# Sheets that contain molybdenum: minimum direct gap and mean nearest-neighbour distance

None of the values in this table are measured. The minimum direct gap and mean nearest-neighbour distance of these 9 sheets that contain molybdenum come from LDA calculations carried out in Quantum ESPRESSO.

\begin{tabular}{lrrr}
\hline
crystal & form & minimum direct gap (eV) & mean nearest-neighbour distance (Å) \\
\hline
MoTeSe & parallel, Se over a hollow & 0.78 & 2.575 \\
MoS2 & single layer & 1.87 & 2.398 \\
MoTe2 & parallel, Te over Te & 1.18 & 2.699 \\
Mo2SeS3 & single layer & 1.77 & 2.396 \\
WMoTe4 & single layer & 1.18 & 2.700 \\
MoSe2 & turned 180°, Se over a hollow & 1.61 & 2.502 \\
WMoS4 & single layer & 1.85 & 2.382 \\
WMoSe4 & single layer & 1.59 & 2.503 \\
MoTeS & single layer & 1.58 & 2.496 \\
\hline
\end{tabular}

The minimum direct gap runs from 0.78 eV for MoTeSe up to 1.87 eV for MoS2. As a rule, the crystals with a larger minimum direct gap have a smaller mean nearest-neighbour distance, though the rule is not strict. The tendency does not hold everywhere. Take WMoTe4 and MoTeSe: WMoTe4 has the larger minimum direct gap, 1.18 eV against 0.78 eV, but its mean nearest-neighbour distance of 2.700 Å is larger than the 2.575 Å of MoTeSe. If we split the table, the 4 crystals that contain tellurium average 1.18 eV in minimum direct gap, and the rest average 1.74 eV.